## Table of formation energy and mean nearest-neighbour distance for crystals that contain hafnium

We calculated the formation energy and mean nearest-neighbour distance of 14 crystals that contain hafnium with PBEsol, using Quantum ESPRESSO. The table collects the results. Unlike the other columns, the mean atomic mass is taken from the formula alone.

| crystal | structure | mean atomic mass (u) | formation energy (eV/atom) | mean nearest-neighbour distance (Å) |
|---|---|---|---|---|
| ZrHfV2Re2 | Pmma | 124.0 | −0.39 | 2.73 |
| Hf4CN | Cmmm | 123.3 | −1.04 | 2.23 |
| Hf3CN | R3m | 112.3 | −1.25 | 2.24 |
| HfAlPd2 | P4/mmm | 104.6 | −0.79 | 2.68 |
| Hf5NbN6 | C2/m | 89.1 | −1.84 | 2.22 |
| Hf4Si4P2ICl | I4mm | 87.5 | −0.79 | 2.63 |
| Hf2NbMoN4 | P-6m2 | 75.2 | −1.33 | 2.20 |
| BaHf2O5 | C2/m | 71.8 | −3.45 | 2.09 |
| HfO2 | Pbca | 70.2 | −3.62 | 2.08 |
| ZrHfCo4Si4 | Cmmm | 61.8 | −0.85 | 2.34 |
| Hf2TiTaO8 | P2 | 59.5 | −3.24 | 1.97 |
| Hf2Ti6C5 | R-3m | 54.2 | −0.81 | 2.12 |
| Zr2HfTiS4O4 | C2 | 50.1 | −2.22 | 2.09 |
| ZrHfNb2O8 | Pmm2 | 48.6 | −2.97 | 2.05 |

The formation energy ranges from −3.62 eV/atom for HfO2 up to −0.39 eV/atom for ZrHfV2Re2. Crystals with a higher formation energy mostly have a larger mean nearest-neighbour distance too. Compare Hf2Ti6C5 and Hf3CN. The formation energy of Hf2Ti6C5 is higher, −0.81 eV/atom against −1.25 eV/atom, but its mean nearest-neighbour distance is smaller: 2.12 Å against 2.24 Å. A further exception is Hf2TiTaO8 compared with HfO2. By formation energy, Hf2TiTaO8 comes out ahead with −3.24 eV/atom against −3.62 eV/atom. Its mean nearest-neighbour distance is nonetheless smaller, 1.97 Å against 2.08 Å. Of the crystals here, 5 contain oxygen. The formation energy averages −3.10 eV/atom among them and −1.01 eV/atom among the rest.